This table covers 6 crystals that contain zinc. The columns give band gap and formation energy, calculated with LDA using VASP 6.6.1.

| crystal | band gap (eV) | formation energy (eV/atom) |
|---|---|---|
| Li6Zn2Pt6GeSn (Fmm2) | 0.00 | −0.4909 |
| Ti4ZnPt (C2/m) | 0.00 | −0.4476 |
| VZn3 (Cu3Au type) | 0.00 | −0.0766 |
| MgZnCu (Imma) | 0.00 | −0.2150 |
| ZnGe2SnO7 (C2) | 2.07 | −1.9015 |
| Mg3ZnO4 (P4/mmm) | 2.80 | −2.7585 |

The highest formation energy belongs to VZn3. The lowest belongs to Mg3ZnO4. Where the formation energy is higher, the band gap is usually smaller. Calculations with LDA usually underestimate band gaps compared with measurement.